Listed below are the electron–phonon coupling constant, elastic constant C12 and electron mean free path at 300 K of 13 crystals of space group P6_3/mmc. All values were calculated with PBEsol using the unnamed plane-wave code.

<table>
<tr><th>crystal</th><th>electron–phonon coupling λ</th><th>C12 (GPa)</th><th>electron mean free path at 300 K (nm)</th></tr>
<tr><td>Ti2AlN</td><td>0.3</td><td>74</td><td>9</td></tr>
<tr><td>Zr2GaC</td><td>0.3</td><td>77</td><td>8</td></tr>
<tr><td>Zr2HfC</td><td>0.3</td><td>79</td><td>8</td></tr>
<tr><td>Hf2AlN</td><td>0.3</td><td>83</td><td>9</td></tr>
<tr><td>Ti2AlB</td><td>0.5</td><td>83</td><td>4</td></tr>
<tr><td>Zr2AlN</td><td>0.3</td><td>83</td><td>8</td></tr>
<tr><td>Ti3AlN2</td><td>0.4</td><td>88</td><td>4</td></tr>
<tr><td>Ti3GaN2</td><td>0.5</td><td>90</td><td>3</td></tr>
<tr><td>Ta2Al3Rh</td><td>0.4</td><td>101</td><td>4</td></tr>
<tr><td>Ti2SiN</td><td>0.3</td><td>114</td><td>11</td></tr>
<tr><td>Zr2RuN</td><td>0.6</td><td>116</td><td>7</td></tr>
<tr><td>Nb2AlN</td><td>0.3</td><td>136</td><td>7</td></tr>
<tr><td>NbNi3</td><td>0.3</td><td>162</td><td>9</td></tr>
</table>

For these crystals, the electron–phonon coupling constant shows no clear dependence on the elastic constant C12. Despite almost equal values of elastic constant C12, 114 GPa for Ti2SiN and 116 GPa for Zr2RuN, the electron–phonon coupling constant is 0.3 for the one and 0.6 for the other. Among the crystals listed, the elastic constant C12 is highest for NbNi3 at 162 GPa and lowest for Ti2AlN at 74 GPa.